All values in the following table come from PBEsol calculations in GPAW 26.7.0 and give the density of states near the Fermi level and work function of 10 films that contain aluminium.

| crystal | crystal structure | film | DOS within 0.2 eV of the Fermi level (states/eV per atom) | work function (eV) |
|---|---|---|---|---|
| Y2Al3AsP(001) | – | 14 Å, P at the surface | 0.336 | 3.545 |
| Sr5Al3Ga5Cd2(11-20) | – | 11 Å, Cd at the surface | 0.734 | 3.724 |
| Al4CdPt(11-20) | R-3m | 4.3 Å | 0.546 | 4.244 |
| AlIn2P3(10-10) | P-3m1 | 6.5 Å | 0.120 | 4.271 |
| AlAu(001) | Pnma | 12.5 Å | 0.326 | 4.370 |
| AlInPt(110) | – | 8 Å, In at the surface | 0.456 | 4.399 |
| Al2CuAu(100) | P2_1/m | 18.6 Å | 0.250 | 4.526 |
| AlFe(110) | CsCl type | 8.0 Å | 0.970 | 4.636 |
| TaAlOs2(110) | Heusler | 8.7 Å | 0.604 | 4.827 |
| AlNi(110) | CsCl type | 12.2 Å | 0.446 | 4.853 |

Knowing the work function of a crystal here does not tell you much about its density of states near the Fermi level, since the two are not related in any obvious way. Of all the crystals in the table, AlFe(110) has the highest density of states near the Fermi level at 0.970 states/eV per atom, while AlIn2P3(10-10) has the lowest at 0.120 states/eV per atom. Al4CdPt(11-20) and AlIn2P3(10-10) have nearly the same work function, 4.244 eV and 4.271 eV, yet their density of states near the Fermi level differs clearly, at 0.546 states/eV per atom and 0.120 states/eV per atom.